Volume per atom and density of crystals that contain selenium

This table reports calculated volume per atom and density for 13 crystals that contain selenium. The calculations were made with PBEsol in VASP. The mean atomic mass is fixed by the formula of each crystal and is therefore not a calculated result.

```
crystal       structure  mean atomic mass (u)  volume per atom (Å³)  density (g/cm³)
TlAgSe2        I4_1/amd                 117.5                22.621             8.63
Al3GaHg2Se4          Cm                  86.8                26.691             5.40
ScAlSe3        P6_3/mmc                  61.8                23.349             4.39
Te3SeO12           P4/m                  40.9                12.467             5.44
Be2Hg3Se4S        I-4m2                  96.8                22.910             7.01
Cs3Cu8Se6          C2/m                  81.2                21.581             6.25
Pb8Te3SeS4           Pm                 140.5                28.760             8.11
Mg3HgSe4             Pm                  73.7                26.837             4.56
Al2GaInSe6        P-3m1                  71.2                23.482             5.04
GaCu2BiSe4          I-4                  90.2                24.257             6.18
In4Te2SeS            Cm                 103.2                28.184             6.08
TaNbSe3              Pm                 102.2                19.464             8.72
Al2Ga2Bi2Se9       Pbam                  88.1                26.809             5.46
```

TaNbSe3 has the highest density in the table, at 8.72 g/cm³, while ScAlSe3 has the lowest, at 4.39 g/cm³. Crystals with a higher mean atomic mass mostly have a higher density as well. Mg3HgSe4 does not fit this tendency: its mean atomic mass is higher than that of Te3SeO12 (73.7 u against 40.9 u), yet its density is lower (4.56 g/cm³ against 5.44 g/cm³). The lower density of Mg3HgSe4 despite its heavier atoms follows from the space they occupy: the volume per atom is 26.837 Å³ for Mg3HgSe4 and 12.467 Å³ for Te3SeO12. Pb8Te3SeS4 and TaNbSe3 form another exception. In my results the mean atomic mass of Pb8Te3SeS4 is 140.5 u and that of TaNbSe3 is 102.2 u, making it the higher mean atomic mass of the two. The density of Pb8Te3SeS4, however, is 8.11 g/cm³, which is lower than the 8.72 g/cm³ found for TaNbSe3. Density is mean atomic mass over volume per atom, so the heavier atoms of Pb8Te3SeS4 are outweighed by its volume per atom of 28.760 Å³, compared with 19.464 Å³ for TaNbSe3. This makes Pb8Te3SeS4 the less dense crystal. The mean atomic mass does not separate In4Te2SeS and TaNbSe3 (103.2 u against 102.2 u), but the density does, at 6.08 g/cm³ and 8.72 g/cm³. Taking the 4 crystals that contain aluminium as a group, I obtain a mean density of 5.07 g/cm³, against 6.78 g/cm³ for all other entries.